# Computed gap between filled and empty levels and maximum atomic spin moment for point defects in crystals that contain zirconium

We calculated the gap between filled and empty levels and maximum atomic spin moment of 8 point defects in crystals that contain zirconium with PBE, using GPAW 26.7.0, and collected the results in this table.

| crystal | crystal structure | defect | gap between filled and empty levels (eV) | max. spin moment of an atom (μB) |
|---|---|---|---|---|
| Zr3HfO8 | Pmm2 | Ta-doped, cell of 24 atoms | 0.000 | 0.6 |
| CsRbZrCl6 | F-43m | Cs vacancy, cell of 35 atoms | 0.000 | 0.0 |
| Sr2ZrHfO6 | P4/mbm | Hf vacancy, cell of 39 atoms | 0.000 | 0.3 |
| Zr4Co4BiSb3 | P-43m | Zr-on-Co antisite, cell of 24 atoms | 0.090 | 1.0 |
| ZrHf2MoO8 | Amm2 | O vacancy (site 4 of 6), cell of 23 atoms | 0.180 | 2.4 |
| ZrO2 | C2/m | 8.33% Y | 0.374 | 0.3 |
| CaCeZr2O7 | Imma | La-doped, cell of 44 atoms | 0.378 | 0.2 |
| ZrV2H2O6 | – | V vacancy, sheet, cell of 32 atoms | 0.477 | 0.4 |

In this table, the gap between filled and empty levels and the maximum atomic spin moment don't seem to be related in any clear way. The mean gap between filled and empty levels is 0.060 eV across the 3 crystals that contain hafnium, compared with 0.264 eV across the others.